Calculations with PBE, carried out in CP2K 2026.2, provide the effective hole mass and band gap of the 14 crystals of three elements listed in the table below. The crystal structures used in these calculations had previously been relaxed with PBE+D3(BJ). The column for the mean atomic mass is derived from the formula of each crystal rather than from the calculations.

```
crystal	structure	hole mass (mₑ)	mean atomic mass (u)	band gap (eV)
W3MoSe8	Pmm2	0.83	107	0.820
W3MoSe8	Imm2	0.83	107	0.837
MoTeSe	R3m	1.01	101	0.563
NiIBr	R3m	0.69	88	0.468
PtSnS4	P2/m	0.46	74	0.686
PtSnS4	C2/m	0.55	74	0.583
WMoS4	Pmmn	0.67	68	0.818
Hf2TiS6	P-3m1	0.60	66	0.302
Zr4Se3S5	Pm	0.38	64	0.396
TaSbCl8	Cmmm	0.86	59	1.118
Mo4SeS7	Cm	0.73	57	0.745
TaSbF8	Cmmm	1.90	45	2.510
TaPF8	Cmmm	1.79	36	2.515
ZnSiO3	C2/m	1.45	28	2.595
```

Of the crystals in the table, TaSbF8 has the largest effective hole mass (1.90 mₑ) and Zr4Se3S5 the smallest (0.38 mₑ). Crystals with a larger band gap tend to have a larger effective hole mass as well, although the relation is not strict.

WMoS4 departs from this tendency: its band gap is larger than that of MoTeSe (0.818 eV against 0.563 eV), yet its effective hole mass is smaller (0.67 mₑ against 1.01 mₑ). A further exception is found for PtSnS4 (P2/m) and NiIBr. Although PtSnS4 (P2/m) has the larger band gap (0.686 eV against 0.468 eV), its effective hole mass of 0.46 mₑ is smaller than that of NiIBr, which is 0.69 mₑ. Separating the 3 crystals that contain tantalum from the remainder gives mean values of the effective hole mass of 1.52 mₑ and 0.75 mₑ, respectively.